Change in volume per atom and substitution energy: calculated values for phosphorus-doped crystals

This table gives calculated values of the change in volume per atom and substitution energy for 9 phosphorus-doped crystals, obtained with PBE in the unnamed plane-wave code.

| crystal | crystal structure | defect | change in volume (%) | substitution energy (eV) |
|---|---|---|---|---|
| GeSb2Te4 | R3m | P-doped, cell of 28 atoms | -3.00 | 0.659 |
| ZrPdSn | half-Heusler | P-doped, cell of 24 atoms | -1.81 | 0.550 |
| Pb4SeS3 | R-3m | P-doped, cell of 32 atoms | -0.80 | 1.775 |
| Hg2TeS | P-4m2 | P-doped, −0.5% biaxial strain in the (001) plane, cell of 32 atoms | -0.28 | 0.887 |
| Cu2S | Cmcm | P-doped, cell of 24 atoms | -0.14 | 0.545 |
| MgO | I4/mmm | P-doped, +0.8% biaxial strain in the (001) plane, cell of 54 atoms | 2.31 | 9.271 |
| GaInN2 | Cm | P-doped, cell of 36 atoms | 3.35 | 1.101 |
| Al2O3 | R-3c | P-doped, cell of 40 atoms | 5.01 | 9.815 |
| InHO2 | Pmn2_1 | P-doped, cell of 32 atoms | 7.26 | 5.470 |

With some exceptions, the crystals with larger changes in volume per atom are also those with higher substitution energies. Compare P-doped Cu2S (change in volume per atom -0.14 %, substitution energy 0.545 eV) with P-doped GeSb2Te4 (change in volume per atom -3.00 %, substitution energy 0.659 eV). The change in volume per atom is larger for P-doped Cu2S, but the substitution energy is lower, contrary to the tendency. Of the crystals in the table, 3 contain oxygen. Their mean change in volume per atom is 4.86 %, against -0.45 % for the remaining crystals. The defects carry no charge, and the atoms added or removed are exchanged with the pure elements.